Films that contain oxygen: ionisation energy and electron affinity

Calculations with VASP at the HSE06 level have now been completed for 13 films that contain oxygen, and the table gives their ionisation energy and electron affinity. Before these calculations, all structures were relaxed with PBEsol.

| crystal | crystal structure | film | ionisation energy (eV) | electron affinity (eV) |
|---|---|---|---|---|
| Mg2ZnO3(10-10) | P-3m1 | 5.2 Å | 6.618 | 3.894 |
| Ta2O5(001) | C2/c | 5.4 Å | 8.530 | 4.517 |
| BiVO4(110) | I4_1/amd | 7.7 Å | 8.330 | 4.901 |
| Al3GaO6(0001) | – | 9 Å, Ga at the surface | 7.539 | 1.938 |
| NiWO4(110) | P2/c | 7.1 Å | 8.722 | 5.334 |
| NaLi9O5(311) | – | 14 Å, Na at the surface | 3.478 | 1.088 |
| V2O5(010) | – | 12 Å, O at the surface | 7.662 | 5.061 |
| LaYSc2O6(010) | Cm | 6.9 Å | 5.361 | 1.498 |
| SiGeO4(110) | C222_1 | 15.0 Å | 9.630 | 3.732 |
| SiO2(10-10) | P3_121 | 10.0 Å | 9.052 | 3.440 |
| TeO2(001) | P4_12_12 | 9.3 Å | 6.124 | 2.473 |
| GeSnO4(001) | P2_1/c | 7.4 Å | 8.491 | 6.256 |
| KScO2(11-20) | R-3m | 6.4 Å | 4.943 | 1.052 |

The largest electron affinity in the table belongs to GeSnO4(001), at 6.256 eV, and the smallest to KScO2(11-20), at 1.052 eV. Looking across the table, electron affinity and ionisation energy tend to rise together, although the trend is not strict. Against this trend, V2O5(010) has a larger electron affinity than SiO2(10-10) (5.061 eV and 3.440 eV), but its ionisation energy of 7.662 eV is lower than the 9.052 eV of SiO2(10-10).